Calculated values, PBEsol+D3 in SIESTA: density and volume per atom for 8 crystals of three elements, one row per crystal. The mean atomic mass is not a result of the calculations. It follows from the formula.

| crystal | mean atomic mass (u) | density (g/cm³) | volume per atom (Å³) |
|---|---|---|---|
| In4As3P (P-43m) | 89 | 5.40 | 27.501 |
| Si2GeO6 (C222) | 25 | 2.86 | 14.488 |
| ZnSiN2 (Pna2_1) | 30 | 4.93 | 10.228 |
| In2SbP (P-4m2) | 96 | 5.37 | 29.587 |
| Ga3As2P (I-4m2) | 65 | 4.93 | 21.871 |
| Cd2TeSe (Pmn2_1) | 108 | 5.91 | 30.300 |
| GaIn3Te4 (P3m1) | 116 | 5.81 | 33.035 |
| Al2AsP (P-4m2) | 40 | 3.06 | 21.669 |

Cd2TeSe has the highest density in the table (5.91 g/cm³), and Si2GeO6 has the lowest density (2.86 g/cm³). Where the mean atomic mass is higher, the density is usually higher too. The rule is not strict. I note In2SbP as an exception. Against In4As3P, it has the higher mean atomic mass (96 u against 89 u), while its density is lower (5.37 g/cm³ against 5.40 g/cm³). Averaged over the 3 crystals that contain indium, the density is 5.53 g/cm³. For the rest it is 4.34 g/cm³.